Here are 19 crystals of three elements with their effective electron mass and band gap. The values come from LDA calculations run in Quantum ESPRESSO. These runs start from structures that PBE had already relaxed. No calculation is behind the mean atomic mass. It is read off the formula.

| crystal | structure | mean atomic mass (u) | electron mass (mₑ) | band gap (eV) |
|---|---|---|---|---|
| SrZrO3 | I4/mcm | 45.4 | 0.68 | 3.55 |
| HfMoO5 | Pmn2_1 | 50.6 | 1.08 | 0.74 |
| B6P5N | P31m | 19.5 | 0.34 | 0.86 |
| K2PtBr6 | Fm-3m | 83.6 | 0.47 | 1.00 |
| Be2HgS3 | P6_3mc | 52.5 | 0.21 | 0.87 |
| K3NbO8 | I-42m | 28.2 | 2.18 | 2.71 |
| RbNa3F4 | Pm-3m | 28.8 | 0.54 | 4.38 |
| B3PN2 | Cmc2_1 | 15.2 | 0.39 | 2.94 |
| BaZrO3 | I4/mcm | 55.3 | 0.50 | 3.06 |
| LaSbO3 | P2_1/m | 61.7 | 2.46 | 2.06 |
| AlInO3 | R32 | 38.0 | 0.25 | 2.22 |
| ZnSO4 | F-43m | 26.9 | 0.51 | 4.19 |
| Cs2PdCl6 | Fm-3m | 65.0 | 1.02 | 1.35 |
| PbZrO3 | Amm2 | 69.3 | 0.36 | 2.59 |
| GaInO3 | R32 | 46.5 | 0.16 | 1.30 |
| ZrPtGe | half-Heusler | 119.6 | 1.13 | 1.19 |
| Cs2PtBr6 | Fm-3m | 104.5 | 0.65 | 1.29 |
| Ta3NbO10 | Amm2 | 56.8 | 0.85 | 2.56 |
| HfPtGe | half-Heusler | 148.7 | 0.21 | 0.92 |

Sorting by band gap tells little about effective electron mass. The two look unrelated in this set. The largest effective electron mass belongs to LaSbO3 (2.46 mₑ), the smallest to GaInO3 (0.16 mₑ).